## Films with (010) faces: electron affinity and minimum direct gap

For this part of the report, 10 films with (010) faces were calculated with r2SCAN in the unnamed plane-wave code, and their electron affinity and minimum direct gap are given in the table. The crystal structures used here had been relaxed beforehand with PBEsol.

| crystal | crystal structure | film | electron affinity (eV) | minimum direct gap (eV) |
|---|---|---|---|---|
| AlIn2Cu3O6(010) | C2/m | 4.7 Å | 3.73 | 0.552 |
| Ag2Te(010) | P2_1/c | 6.6 Å | 4.31 | 0.682 |
| AlGaIn2As4(010) | Cm | 6.2 Å | 4.67 | 0.848 |
| In4Te3O3(010) | Cm | 8.3 Å | 4.53 | 1.284 |
| Si3GeC(010) | Cm | 3.5 Å | 4.31 | 1.526 |
| Na2PbO2(010) | P2_12_12_1 | 10.1 Å | 1.61 | 2.591 |
| ZnBe2CdTe3Se(010) | Cm | 8.2 Å | 3.21 | 2.681 |
| HfTiO4(010) | Pc | 14.8 Å | 4.28 | 3.389 |
| Mg5Se2S3(010) | Cm | 6.1 Å | 2.80 | 3.408 |
| Cs3Rb3IBr2Cl3(010) | Cmm2 | 8.7 Å | 0.75 | 4.722 |

When the crystals were compared, those with a larger minimum direct gap mostly had a smaller electron affinity. An exception to this was In4Te3O3(010): its minimum direct gap (1.284 eV) was larger than that of AlIn2Cu3O6(010) (0.552 eV), but its electron affinity (4.53 eV) was larger than that of AlIn2Cu3O6(010) (3.73 eV).

A second departure from the tendency appeared for HfTiO4(010) against Na2PbO2(010). The larger minimum direct gap belonged to HfTiO4(010) (3.389 eV, compared with 2.591 eV for Na2PbO2(010)), but the electron affinity we calculated for HfTiO4(010) (4.28 eV) is larger than that for Na2PbO2(010) (1.61 eV). The mean electron affinity was 4.31 eV for the 3 crystals that contain indium and 3.04 eV for the remaining ones. At the top end, the electron affinity of AlGaIn2As4(010) was 4.67 eV. At the bottom end was Cs3Rb3IBr2Cl3(010), with an electron affinity of 0.75 eV.